Calculated basal-plane product of resistivity and mean free path, Drude plasma energy and density for crystals of space group I4/mmm

Below are 10 crystals of space group I4/mmm. For each, the basal-plane product of resistivity and mean free path, Drude plasma energy and density are given. The values come from PBEsol calculations in VASP.

```
crystal   basal-plane product of resistivity and mean free path (×10⁻¹⁶ Ω m²)  Drude plasma energy (eV)  density (g/cm³)
Pt2Rh                                                                    3.30                     8.276             18.8
Al4Ni                                                                    7.14                     8.011              3.8
Pd3Sn                                                                   13.57                     6.239             11.6
Co4Ir                                                                    4.99                     5.558             12.7
CaPd2P2                                                                 15.99                     5.070              6.4
VSi2                                                                    10.74                     4.812              4.7
ZrPb3                                                                   14.38                     4.800             11.4
LuFe2Si2                                                                11.80                     4.115              8.1
VPd3                                                                    10.16                     4.098             11.0
TiAu2                                                                   21.82                     2.274             14.9
```

There is no clear link between the basal-plane product of resistivity and mean free path and the density in these data. Of all entries, Pt2Rh has the highest density: 18.8 g/cm³. At the other end is Al4Ni, with 3.8 g/cm³.